Calculated distance to the site's neighbours and maximum atomic spin moment of point defects in crystals that contain cobalt

A table of 13 point defects in crystals that contain cobalt is given below, with the distance to the site's neighbours and maximum atomic spin moment of each. These quantities were computed with PBEsol, and the unnamed code was used for the calculations.

| crystal | crystal structure | defect | mean distance to neighbours (Å) | max. spin moment of an atom (μB) |
|---|---|---|---|---|
| Ga4FeCo3 | P4/mmm | Si-doped, cell of 32 atoms | 2.404 | 0.000 |
| Co3W | P6_3/mmc | Cu-doped, cell of 24 atoms | 2.526 | 0.354 |
| In2CoAu2 | P3m1 | Ga-doped, cell of 30 atoms | 2.830 | 1.049 |
| Co5Ir5Ru2 | P3m1 | 20% Pt | 2.644 | 1.825 |
| FeCo5 | Cm | 3.33% Ru | 2.477 | 2.334 |
| MnCoP | Pnma | 12.5% B | 2.238 | 2.417 |
| CoNiRu2 | Pmmm | 6.25% Fe | 2.543 | 2.487 |
| Fe8CoNi7 | P2/m | 14.3% Cu | 2.488 | 2.539 |
| AlFeCo2 | Heusler | Ga-doped, cell of 32 atoms | 2.440 | 2.747 |
| Mn2CoIrGe2 | P-6m2 | Ru-doped, cell of 36 atoms | 2.604 | 2.766 |
| MnGaCo2 | Heusler | Si-doped, cell of 32 atoms | 2.378 | 2.810 |
| MnCo2Ge | Heusler | Al-doped, cell of 32 atoms | 2.460 | 2.945 |
| Mn2CoNi9 | P4/mmm | Mo-doped, cell of 48 atoms | 2.491 | 3.264 |

The largest distance to the site's neighbours in the table is found for Ga-doped In2CoAu2 (2.830 Å), and the smallest distance to the site's neighbours for MnCoP with 12.5% B (2.238 Å). The maximum atomic spin moment does not follow the distance to the site's neighbours in any clear way for the crystals listed here.